# Electron affinity and band gap of films with (010) faces

Calculated values only: electron affinity and band gap of 19 films with (010) faces, obtained with VASP 6.6.1 at the PBE level. All calculations start from structures relaxed with PBEsol.

```
crystal          crystal structure             film  electron affinity (eV)  band gap (eV)
Na2CdCl4(010)                 Pbam           17.7 Å                   3.258          3.925
TaAlO4(010)                   Pbcn           11.3 Å                   3.629          3.410
AlH3(010)                     Pnnm            3.7 Å                   2.942          3.248
HfTiO4(010)               P2_12_12           10.2 Å                   3.857          2.884
ZnCdSe2(010)                    Cm            4.1 Å                   3.490          2.413
Si2CN4(010)                 P2_1/m            5.5 Å                   3.620          2.384
GaCuSeS(010)                    Cc            3.8 Å                   3.627          2.019
HfO2(010)                   P2_1/c            5.2 Å                   1.980          1.885
SiGe(010)                       Cm  5.9 Å, H-capped                   3.292          1.419
AlBPN(010)                      Cm            6.1 Å                   3.713          1.232
Ta2O5(010)                    Pmmn           19.5 Å                   4.526          1.036
SiSn(010)                       Cm  8.4 Å, H-capped                   3.573          1.000
GeSnO4(010)                   Cmmm            9.8 Å                   6.155          0.961
Al4GaAs5(010)                 Imm2           10.1 Å                   4.432          0.764
AlGa2Sb2As(010)               Imm2            8.5 Å                   3.990          0.655
Ge2SnTe3(010)                   Cm            8.5 Å                   3.956          0.512
GeSnSb2Te5(010)                 Cm           12.2 Å                   3.955          0.497
Ge5Te4S(010)                    Cm            6.1 Å                   4.235          0.464
CuAgSnSe3(010)                  Cm            6.2 Å                   4.843          0.163
```

Sorting by band gap puts the crystals roughly, but not strictly, in order of falling electron affinity. Compare TaAlO4(010) with HfO2(010). The band gap of TaAlO4(010) is 3.410 eV, that of HfO2(010) 1.885 eV, and yet the electron affinity of TaAlO4(010) (3.629 eV) is larger than that of HfO2(010) (1.980 eV). Splitting the table, the 5 crystals that contain tin give a mean electron affinity of 4.496 eV, and the remaining ones 3.614 eV. The electron affinity ranges from 1.980 eV for HfO2(010) to 6.155 eV for GeSnO4(010).